# Crystals that contain ruthenium compared by density, longitudinal speed of sound, transverse speed of sound and density of states near the Fermi level

Using GPAW with LDA, we calculated the density, longitudinal speed of sound, transverse speed of sound and density of states near the Fermi level of 13 crystals that contain ruthenium. Here are the numbers.

| crystal | density (g/cm³) | longitudinal speed of sound (km/s) | transverse speed of sound (km/s) | DOS within 0.2 eV of the Fermi level (states/eV per atom) |
|---|---|---|---|---|
| HfRu (CsCl type) | 14.414 | 5.0 | 2.693 | 0.2 |
| CoRuSi2 (P4/mmm) | 7.980 | 7.0 | 3.363 | 0.4 |
| AlRu (CsCl type) | 8.232 | 6.9 | 3.803 | 0.8 |
| TaNbRuW (F-43m) | 15.000 | 5.4 | 2.868 | 0.6 |
| Ni3Ru (Cu3Au type) | 10.633 | 6.4 | 3.321 | 1.7 |
| Ru2SiGe (Heusler) | 9.896 | 6.4 | 3.213 | 0.2 |
| TaRuWMo (F-43m) | 15.458 | 5.5 | 2.812 | 0.8 |
| Al2CoRu (P4/mmm) | 7.389 | 7.1 | 4.039 | 0.6 |
| Pd3Ru (Cu3Au type) | 12.589 | 5.6 | 2.875 | 1.5 |
| TiTaRuW (F-43m) | 14.314 | 5.2 | 2.499 | 0.5 |
| ZrRu (CsCl type) | 9.723 | 5.8 | 2.945 | 0.3 |
| GaRu (CsCl type) | 10.827 | 6.0 | 3.139 | 0.8 |
| TaRuW2 (F-43m) | 17.714 | 5.2 | 2.678 | 0.7 |

Of all the crystals listed, Al2CoRu has the highest longitudinal speed of sound at 7.1 km/s, while HfRu has the lowest at 5.0 km/s. Crystals with a higher transverse speed of sound tend to have a higher longitudinal speed of sound as well, though not in every case. One exception is HfRu compared with TiTaRuW: HfRu has the higher transverse speed of sound of the two (2.693 km/s against 2.499 km/s), yet its longitudinal speed of sound is lower (5.0 km/s against 5.2 km/s). If we take only the 4 crystals that contain tantalum, the mean longitudinal speed of sound is 5.3 km/s. For the rest it is 6.2 km/s.